This entry collects maximum zone-centre phonon frequency without LO shift, mean nearest-neighbour distance and lattice parameter c of 6 crystals of space group P422 that contain oxygen, each obtained with PET-OMat-S in UPET.

```
crystal    max. phonon at Γ, no LO shift (cm⁻¹)  mean nearest-neighbour distance (Å)  c (Å)
HfTi2NbO8                                 693.0                                1.938   4.89
HfTi2RuO8                                 694.0                                1.959   4.90
ZrHfSn2O8                                 703.7                                2.052   5.08
ZrHfV2O8                                  727.4                                1.924   4.89
HfTi2VO8                                  747.8                                1.927   4.85
ZrHfGe2O8                                 761.6                                1.874   4.73
```

The maximum zone-centre phonon frequency without LO shift ranges from 693.0 cm⁻¹ for HfTi2NbO8 to 761.6 cm⁻¹ for ZrHfGe2O8. In general, the mean nearest-neighbour distance is smaller where the maximum zone-centre phonon frequency without LO shift is higher. ZrHfSn2O8 and HfTi2NbO8 go against this tendency: ZrHfSn2O8 has the higher maximum zone-centre phonon frequency without LO shift (703.7 cm⁻¹ against 693.0 cm⁻¹), yet its mean nearest-neighbour distance is larger (2.052 Å against 1.938 Å).